For 8 crystals of space group P2_1/m, density and volume per atom were computed using PBE in the unnamed code, and the results are collected below. Mean atomic masses come from the formulas, not from the calculations.

```
crystal,density (g/cm³),mean atomic mass (u),volume per atom (Å³)
AgCl,5.38,71.66,22.10
Sr,2.62,87.62,55.62
SnPbO2,7.31,89.48,20.34
Ge2Sb2Se,5.55,93.55,28.00
Zn,7.14,65.38,15.21
Cu,8.81,63.55,11.98
Sb,6.73,121.76,30.06
Ba,3.58,137.33,63.77
```

Broadly, where the density is higher, the volume per atom is smaller. Sb and AgCl go against this: Sb has the higher density (6.73 g/cm³ against 5.38 g/cm³), yet its volume per atom is larger, 30.06 Å³ against 22.10 Å³. Sb is denser than AgCl although its volume per atom is larger. Its atoms are heavier on average, 121.76 u against 71.66 u, and that accounts for it, since density is mean atomic mass over volume per atom. Between Cu (11.98 Å³) and Ba (63.77 Å³) lies the whole spread of volume per atom in this table.